**Calculated ionisation energy, electron affinity and band gap of films with (11-20) faces**

The following table gives ionisation energy, electron affinity and band gap for each of 11 films with (11-20) faces, as calculated at the LDA level in CP2K. Structural relaxation had been done separately, with PBEsol, prior to the calculations reported here.

| crystal | crystal structure | film | ionisation energy (eV) | electron affinity (eV) | band gap (eV) |
|---|---|---|---|---|---|
| ZnS(11-20) | P6_3mc | 7.6 Å | 6.2 | 3.619 | 2.6 |
| Zn2SeS(11-20) | R3m | 5.8 Å | 5.9 | 3.793 | 2.1 |
| In3AsP2(11-20) | P3m1 | 4.2 Å | 5.4 | 3.810 | 1.6 |
| Zn2Hg3Te4Se(11-20) | R3m | 6.6 Å | 5.3 | 4.043 | 1.2 |
| MnZnSe2(11-20) | P3m1 | 4.0 Å | 5.3 | 4.295 | 1.0 |
| CdHg4Te5(11-20) | R3m | 9.2 Å | 5.1 | 4.269 | 0.9 |
| CuH(11-20) | wurtzite | 4.2 Å | 5.0 | 4.183 | 0.8 |
| NaSnN(11-20) | P6_3mc | 6.6 Å | 3.6 | 2.783 | 0.8 |
| YScAlN3(11-20) | P3m1 | 4.8 Å | 3.7 | 3.169 | 0.6 |
| YAlN2(11-20) | R-3m | 4.8 Å | 3.5 | 3.191 | 0.3 |
| Ga3In2As5(11-20) | R3m | 6.2 Å | 5.1 | 4.780 | 0.3 |

When the crystals are compared pairwise, the one with the larger band gap mostly has the higher ionisation energy too. An exception is found in NaSnN(11-20) and Ga3In2As5(11-20). The band gap is 0.8 eV for NaSnN(11-20) and 0.3 eV for Ga3In2As5(11-20), so NaSnN(11-20) has the larger band gap, while its ionisation energy, 3.6 eV, is lower than that of Ga3In2As5(11-20), 5.1 eV. Crystals that contain zinc, of which there are 4, show a mean band gap of 1.7 eV, while the other crystals average 0.8 eV.